**Computed band gap and lattice parameter a for a set of crystals of the CdI2 type**

The following table contains the calculated band gap and lattice parameter a for 12 crystals of the CdI2 type. All values were obtained with PBE+D3(BJ) in Quantum ESPRESSO.

<table>
<tr><th>crystal</th><th>band gap (eV)</th><th>a (Å)</th></tr>
<tr><td>BaI2</td><td>3.48</td><td>5.102</td></tr>
<tr><td>BaCl2</td><td>5.08</td><td>4.755</td></tr>
<tr><td>PbI2</td><td>2.19</td><td>4.550</td></tr>
<tr><td>MgI2</td><td>3.49</td><td>4.124</td></tr>
<tr><td>MgBr2</td><td>4.37</td><td>3.818</td></tr>
<tr><td>ZnSe2</td><td>0.00</td><td>3.784</td></tr>
<tr><td>SiTe2</td><td>0.00</td><td>3.747</td></tr>
<tr><td>MgCl2</td><td>5.55</td><td>3.621</td></tr>
<tr><td>GeSe2</td><td>0.00</td><td>3.600</td></tr>
<tr><td>SiS2</td><td>1.33</td><td>3.268</td></tr>
<tr><td>BeCl2</td><td>5.81</td><td>3.231</td></tr>
<tr><td>MgF2</td><td>6.78</td><td>3.097</td></tr>
</table>

The lattice parameter a was largest for BaI2 (5.102 Å) and smallest for MgF2 (3.097 Å). The data gave no indication that the lattice parameter a and the band gap were related. A similar lattice parameter a did not imply a similar band gap: SiS2 (3.268 Å) and BeCl2 (3.231 Å) had values of band gap of 1.33 eV and 5.81 eV, respectively.